### The density and electron mean free path at 300 K of crystals that contain vanadium

For 8 crystals that contain vanadium, the following table gives the density and electron mean free path at 300 K. All values were calculated with PBEsol, using the unnamed plane-wave code.

```
crystal           density (g/cm³)  electron mean free path at 300 K (nm)
Ti2VMoSi4 (Pmm2)              5.2                                   6.32
TiVSi2Ge2 (F222)              6.0                                  13.36
Ti2VSi2 (P4/mbm)              4.8                                   7.97
V5Ir (Cmmm)                   9.5                                   7.24
Nb3VN4 (Pmm2)                 8.0                                  11.89
HfNb2VN4 (P-6m2)              9.6                                   8.40
VW (CsCl type)               13.8                                  10.66
Ti2VGe6 (C222)                7.2                                   9.42
```

Looking down the column for density, we find the highest value for VW (13.8 g/cm³) and the lowest for Ti2VSi2 (4.8 g/cm³). Knowing the density of a crystal in this table tells us little about its electron mean free path at 300 K. Dividing the table into the 4 crystals that contain titanium and those that do not gives mean density values of 5.8 g/cm³ and 10.2 g/cm³ respectively.